Each row of the table is one of 13 crystals of two elements. The columns give the minimum direct gap, density, effective electron mass and mean nearest-neighbour distance. These are results of PW91 calculations in VASP.

| crystal | minimum direct gap (eV) | density (g/cm³) | electron mass (mₑ) | mean nearest-neighbour distance (Å) |
|---|---|---|---|---|
| PbSe (rock salt) | 0.395 | 7.9 | 0.128 | 3.1035 |
| CdSe (zinc blende) | 0.476 | 5.3 | 0.050 | 2.6841 |
| Si3Ge (P3m1) | 0.617 | 3.1 | 0.284 | 2.3866 |
| GeTe (R3m) | 0.764 | 5.9 | 0.266 | 2.8593 |
| PbTe (rock salt) | 0.807 | 7.9 | 0.136 | 3.2814 |
| GeO2 (rutile) | 1.052 | 5.9 | 0.199 | 1.9116 |
| ZnSe (zinc blende) | 1.143 | 5.1 | 0.090 | 2.4826 |
| GaN (zinc blende) | 1.560 | 5.9 | 0.144 | 1.9692 |
| Nb2O5 (C2/m) | 2.677 | 4.3 | 0.683 | 1.8846 |
| Li2Se (antifluorite) | 3.368 | 2.8 | 0.381 | 2.6050 |
| BeTe (zinc blende) | 3.635 | 5.0 | 0.374 | 2.4554 |
| AlN (zinc blende) | 4.041 | 3.2 | 0.377 | 1.9051 |
| Al2O3 (R3m) | 4.062 | 3.6 | 0.359 | 1.8816 |

The largest effective electron mass in the table belongs to Nb2O5, at 0.683 mₑ. The smallest belongs to CdSe, at 0.050 mₑ. Crystals with a larger effective electron mass mostly have a lower density. The tendency does not hold for GeTe and ZnSe. The effective electron mass of GeTe is 0.266 mₑ, that of ZnSe is 0.090 mₑ. The density of GeTe is 5.9 g/cm³, that of ZnSe is 5.1 g/cm³, so it is higher for GeTe. Li2Se (0.381 mₑ) and BeTe (0.374 mₑ) are close in effective electron mass. In density they are far apart, at 2.8 g/cm³ and 5.0 g/cm³. 3 crystals in the table contain oxygen. Their mean effective electron mass is 0.414 mₑ. The mean for the others is 0.223 mₑ.